# Change in volume per atom and distance to the site's neighbours of point defects in crystals that contain indium

The values in the table are computed ones: the change in volume per atom and distance to the site's neighbours of 13 point defects in crystals that contain indium, from MACE-MPA-0 runs in MACE.

```
crystal     crystal structure                                                                defect  change in volume (%)  mean distance to neighbours (Å)
InBiC3N6                  R3c                                            Sn-doped, cell of 44 atoms                -2.954                           2.2402
Ga5InAs6                   Pm                                             C-doped, cell of 48 atoms                -2.206                           2.0810
Ga2InN3                P6_3mc                                            Ti-doped, cell of 36 atoms                -1.471                           1.9410
In3TlBi3Sb               Amm2                                                              8.33% Zn                -1.189                           2.9594
InBr                     Cmcm                                            Cd-doped, cell of 24 atoms                -1.130                           3.2638
AlIn5As6                   Cm                                            Si-doped, cell of 24 atoms                -0.231                           2.5516
ScInCu2O4               P-3m1                                                              12.5% Zn                -0.106                           1.8844
InAgSe2                  R-3m                                            Hg-doped, cell of 28 atoms                 0.053                           2.9180
Ga3InN4                    Pc                                                               6.25% C                 0.458                           2.0187
Al3Ga2InN6               P3m1                                            Ge-doped, cell of 36 atoms                 0.714                           1.9087
InNi2SbO6                  R3                                                                25% Zn                 0.742                           2.1449
AlIn3Sb3N                 R3m  Si-doped, +1.2% biaxial strain in the (0001) plane, cell of 32 atoms                 2.131                           2.4308
Ca2InN                   Cmcm                                             S-doped, cell of 32 atoms                 3.014                           2.7052
```

We looked for a trend between the change in volume per atom and the distance to the site's neighbours here and found none worth stating. The change in volume per atom spans the range from -2.954 % for Sn-doped InBiC3N6 to 3.014 % for S-doped Ca2InN.